Crystals of two elements: volume per atom and degree of spin polarisation near the Fermi level

The table below lists the volume per atom and degree of spin polarisation near the Fermi level of 9 crystals of two elements, all calculated with PBEsol in VASP 6.6.1.

| crystal | volume per atom (Å³) | degree of spin polarisation (%) |
|---|---|---|
| Mn7Co (Cmmm) | 10.821 | 72.30 |
| Fe3Ni2 (Immm) | 10.919 | 38.24 |
| NiRh (R-3m) | 12.183 | 19.05 |
| ErAl2 (cubic Laves) | 19.712 | 75.67 |
| CoCu5 (R-3m) | 13.400 | 65.58 |
| VO2 (I4_1/amd) | 10.618 | 94.71 |
| Ti3Zn5 (P4/mmm) | 14.536 | 9.06 |
| MnFe2 (CdI2 type) | 10.131 | 10.86 |
| Fe2Ge (P6_3/mmc) | 11.673 | 40.23 |

As far as this table goes, the degree of spin polarisation near the Fermi level doesn't follow the volume per atom in any consistent way. Split the table by whether the crystals contain iron: the 3 that do average 10.908 Å³ in volume per atom, the others 13.545 Å³. Of all the crystals listed, ErAl2 has the largest volume per atom and MnFe2 the smallest volume per atom: 19.712 Å³ and 10.131 Å³, respectively.